### Maximum atomic spin moments across crystals that contain manganese

We calculate the maximum atomic spin moments of 13 crystals that contain manganese with PBE+U, running GPAW, and collect the results in this table. A prior relaxation with PBEsol provides the crystal structures for these calculations. Unlike the other columns, the mean atomic mass follows from the formula rather than from the calculations.

| crystal | max. spin moment of an atom (μB) | mean atomic mass (u) |
|---|---|---|
| KMnF3 (cubic perovskite) | 4.54 | 30 |
| MnSnO3 (R-3) | 4.52 | 44 |
| MnO (rock salt) | 4.51 | 35 |
| Ba2MnMoO6 (Fm-3m) | 4.36 | 52 |
| MnFeO3 (R3c) | 4.18 | 32 |
| VMnO3 (R32) | 4.17 | 31 |
| Mn2ZnO4 (I4_1/amd) | 3.79 | 34 |
| NaLiMn2O4 (Pmm2) | 3.73 | 25 |
| VMn3Ag2O8 (R-3m) | 3.59 | 40 |
| Li2VMn3O8 (R-3m) | 3.44 | 26 |
| Sr2TiMnO6 (P4/mmm) | 3.02 | 37 |
| BaMnO3 (P6_3/mmc) | 3.01 | 48 |
| SrMnCO2 (P4/mmm) | 2.99 | 37 |

The maximum atomic spin moment varies without any clear dependence on the mean atomic mass. SrMnCO2 shows the smallest maximum atomic spin moment (2.99 μB), while KMnF3 shows the largest (4.54 μB).